Crystals of space group P1 and their density and mean nearest-neighbour distance

The table lists the density and mean nearest-neighbour distance of 14 crystals of space group P1, calculated with PBEsol in the unnamed code.

```
crystal,density (g/cm³),mean nearest-neighbour distance (Å)
Si2GeSnO8,3.4,1.68
ZnBe2Cd3S6,4.3,2.22
Al5Ga2InSb4As4,4.5,2.53
Sc3AlGa4O12,4.7,1.88
Sr4Ca2Li3Pt3,4.8,2.80
SiSnC8,4.9,1.64
In4B2As3P3,5.2,2.20
Al2GaInSbN3,5.4,2.01
In4B2As5P,5.6,2.23
ZnBe2Cd3O6,6.2,1.81
Zn2HgS3,6.2,2.35
TaNbO5,6.6,1.93
ZrHf2Sn3N8,7.1,2.04
Ni4BiAs3P4,7.3,2.29
```

The density does not follow the mean nearest-neighbour distance in any clear way here. A similar mean nearest-neighbour distance does not guarantee a similar density. Al2GaInSbN3 and ZrHf2Sn3N8 have a mean nearest-neighbour distance of 2.01 Å and 2.04 Å but a density of 5.4 g/cm³ and 7.1 g/cm³.